Density, formation energy, heat capacity at 300 K and volume per atom of crystals of three elements

The table below lists density, formation energy, heat capacity at 300 K and volume per atom for 10 crystals of three elements, all calculated with PET-OMAD-S in UPET.

| crystal | density (g/cm³) | formation energy (eV/atom) | isobaric heat capacity at 300 K (J/(K·mol of atoms)) | volume per atom (Å³) |
|---|---|---|---|---|
| Al2SbP (P-4m2) | 3.51 | -0.28 | 22 | 24.428 |
| GaAlAs2 (P3m1) | 4.48 | -0.36 | 23 | 22.829 |
| YGaN2 (P3m1) | 5.30 | -0.94 | 20 | 14.632 |
| In2AsN (P-4m2) | 6.23 | 0.08 | 22 | 21.224 |
| LaPb3S4 (Pm-3m) | 7.18 | -0.94 | 25 | 25.686 |
| Cd3SnTe4 (P4/mmm) | 7.20 | -0.28 | 25 | 27.858 |
| Hf2VB6 (R-3m) | 9.57 | -0.91 | 16 | 9.111 |
| LuAuSn (half-Heusler) | 11.49 | -0.82 | 25 | 23.645 |
| Hf3TaB8 (P6/mmm) | 11.66 | -0.98 | 17 | 9.525 |
| TaNbIr6 (Fm-3m) | 20.24 | -0.65 | 24 | 14.635 |

A larger volume per atom goes, on the whole, with a higher heat capacity at 300 K. Al2SbP runs against this tendency: its volume per atom of 24.428 Å³ is larger than that of TaNbIr6 (14.635 Å³), yet its heat capacity at 300 K, 22 J/(K·mol of atoms), is lower than the 24 J/(K·mol of atoms) of TaNbIr6. In this set the volume per atom is largest for Cd3SnTe4 (27.858 Å³) and smallest for Hf2VB6 (9.111 Å³).